# Densities of states near the Fermi level of crystals of space group P4/mmm from calculation

We calculated the densities of states near the Fermi level of 7 crystals of space group P4/mmm with RPBE, using GPAW, and collect the results in the table below. The structures entering the calculations were taken from an earlier relaxation with PBE. The mean atomic mass is included for reference and is fixed by the formula, independent of the calculations.

```
crystal    mean atomic mass (u)  DOS within 0.2 eV of the Fermi level (states/eV per atom)
Hg4Te2SeS                 146.1                                                        0.5
Cd4Te2SeS                 102.0                                                        0.2
Zn4Te2SeS                  78.5                                                        0.3
TiRuPb2O6                  65.9                                                        0.4
CdSnO2                     65.8                                                        0.1
MnCdO2                     49.8                                                        0.1
ReMoO6                     47.3                                                        0.2
```

A higher density of states near the Fermi level is, for most of the crystals, accompanied by a higher mean atomic mass. This trend is not without exceptions. TiRuPb2O6 has a higher density of states near the Fermi level than Cd4Te2SeS (0.4 states/eV per atom against 0.2 states/eV per atom), yet its mean atomic mass is lower (65.9 u against 102.0 u). A similar inversion also appears for ReMoO6 relative to CdSnO2: its density of states near the Fermi level is higher (0.2 states/eV per atom against 0.1 states/eV per atom), while its mean atomic mass of 47.3 u is lower than the value of 65.8 u obtained for CdSnO2. Averaged over the 3 crystals that contain cadmium, the density of states near the Fermi level is 0.1 states/eV per atom, against 0.3 states/eV per atom for the others.